# Computed density and formation energy across crystals that contain aluminium

Calculations with r2SCAN, carried out in the unnamed code, give the density and formation energy of the 10 crystals that contain aluminium listed below. Unlike the other columns, the mean atomic mass is not calculated but follows directly from the formula.

| crystal | density (g/cm³) | mean atomic mass (u) | formation energy (eV/atom) |
|---|---|---|---|
| LaAl3 (P6_3/mmc) | 3.7 | 55.0 | 0.23 |
| AlCu (Pmmn) | 5.7 | 45.3 | -0.16 |
| Al5Mo (P6_322) | 4.2 | 38.5 | -0.27 |
| AlIn2B3N6 (P31m) | 5.3 | 31.1 | -0.30 |
| Al5Co2Cu3 (P4/mmm) | 6.0 | 44.3 | -0.35 |
| Al3Ga2Sb2As3 (R3m) | 4.5 | 68.9 | -0.40 |
| AlAu (P2_1/m) | 10.9 | 112.0 | -0.41 |
| AlGa3In2As6 (P3m1) | 5.1 | 76.3 | -0.43 |
| YScAl2In4N8 (Fmm2) | 6.7 | 47.4 | -0.68 |
| AlBN2 (R3m) | 3.3 | 16.5 | -1.08 |

With 0.23 eV/atom, LaAl3 shows the highest formation energy of the set, whereas AlBN2, at -1.08 eV/atom, shows the lowest formation energy. Within this set, the formation energy and the density do not follow each other in any clear way. Taken on their own, the 3 crystals that contain nitrogen give a mean formation energy of -0.69 eV/atom, against -0.26 eV/atom for the rest.